Maximum zone-centre phonon frequency without LO shift, density and volume per atom across crystals of space group P3m1 that contain nitrogen

This entry covers 9 crystals of space group P3m1 that contain nitrogen. Their maximum zone-centre phonon frequency without LO shift, density and volume per atom come from PET-OMat-S calculations run in UPET 0.3.1.

```
crystal      max. phonon at Γ, no LO shift (cm⁻¹)  density (g/cm³)  volume per atom (Å³)
Cr7WN8                                     711.26            8.049                  8.51
TiRu3CN3                                   643.89            7.980                 10.54
TiNbRuN3                                   581.97            7.670                 10.24
In2BN3                                    1195.15            6.149                 12.71
Ga4In2As3N3                                621.74            6.036                 17.78
YGa2N3                                     669.76            5.377                 13.92
InBPN                                      921.84            5.017                 14.12
Al3Ga3SbN5                                 737.36            4.882                 13.66
Ga2PN                                      531.50            4.749                 16.12
```

The maximum zone-centre phonon frequency without LO shift ranges from 531.50 cm⁻¹ for Ga2PN up to 1195.15 cm⁻¹ for In2BN3. Sorting the crystals by maximum zone-centre phonon frequency without LO shift does not bring any clear order into the volume per atom. Splitting the table helps here: 3 crystals contain indium, with a mean maximum zone-centre phonon frequency without LO shift of 912.91 cm⁻¹, against 645.96 cm⁻¹ for the others.